### Calculated band gaps of crystals that contain fluorine

The table lists the band gaps of 6 crystals that contain fluorine, calculated with LDA in ABINIT. Before these calculations, the crystal structures were relaxed with r2SCAN+D3(BJ). The formula alone fixes the mean atomic mass, so it is not a result of the calculations.

| crystal | mean atomic mass (u) | band gap (eV) |
|---|---|---|
| AuBiF4 (Cmmm) | 80.3 | 0.25 |
| AuO2F6 (P-1) | 38.1 | 0.00 |
| MgAg2F12 (P-4m2) | 31.2 | 0.64 |
| AuSbF4 (Cmmm) | 65.8 | 0.38 |
| MgAu2F12 (P-4m2) | 43.1 | 1.26 |
| HgF (I4/mmm) | 109.8 | 1.23 |

The band gap ranges from 0.00 eV for AuO2F6 to 1.26 eV for MgAu2F12. Here the mean atomic mass does not follow the band gap in any clear pattern. LDA usually gives band gaps smaller than the measured values.